The gap between filled and empty levels and defect formation energy of point defects in crystals that contain aluminium

This section records the gap between filled and empty levels and defect formation energy calculated for 17 point defects in crystals that contain aluminium. All values came from r2SCAN calculations carried out in GPAW 26.7.0.

| crystal | crystal structure | defect | gap between filled and empty levels (eV) | defect formation energy (eV) |
|---|---|---|---|---|
| AlInCdTe4 | I-4 | Al-on-In antisite, cell of 35 atoms | 1.89 | -0.2 |
| Al2Se3 | R3 | Se interstitial, cell of 31 atoms | 0.91 | 2.9 |
| AlN | zinc blende | N interstitial, cell of 33 atoms | 0.83 | 8.8 |
| AlGaIn2Sb4 | P-4m2 | In-on-Ga antisite, cell of 32 atoms | 0.53 | -0.1 |
| Al2O3 | R-3 | Al vacancy (site 3 of 3), cell of 39 atoms | 0.36 | 11.7 |
| Al2GaAs3 | P3m1 | As-on-Ga antisite, cell of 24 atoms | 0.20 | 2.4 |
| Al4As3P | P-43m | H interstitial, cell of 33 atoms | 0.12 | 2.1 |
| AlIn5N6 | P3m1 | In vacancy (site 1 of 5), cell of 35 atoms | 0.11 | 6.5 |
| Al2Ru | I4/mmm | Al-on-Ru antisite, cell of 27 atoms | 0.00 | 0.6 |
| Al5B2P7 | Imm2 | Al vacancy (site 1 of 3), cell of 27 atoms | 0.00 | 3.7 |
| Al8Sb4As3P | C2 | F interstitial, cell of 33 atoms | 0.00 | -2.8 |
| AlIn2N3 | Cm | Cu interstitial, cell of 37 atoms | 0.00 | 3.9 |
| Ti3Al | P6_3/mmc | Al vacancy, cell of 23 atoms | 0.00 | 4.2 |
| Al4GaSb5 | Imm2 | Sb interstitial, cell of 31 atoms | 0.00 | 3.6 |
| Al2CO | P-6m2 | Al vacancy (next to 3 C and 2 O), cell of 31 atoms | 0.00 | 6.0 |
| Al3GaSbAs3 | R3m | Ga vacancy, cell of 31 atoms | 0.00 | 3.5 |
| AlGaAg2Se4 | I-4 | Ag-on-Ga antisite, cell of 32 atoms | 0.00 | 2.8 |

No clear relation between the defect formation energy and the gap between filled and empty levels was apparent in this table. For the 3 crystals in the table that contain nitrogen, the defect formation energy averaged 6.4 eV. The remaining crystals averaged 2.9 eV.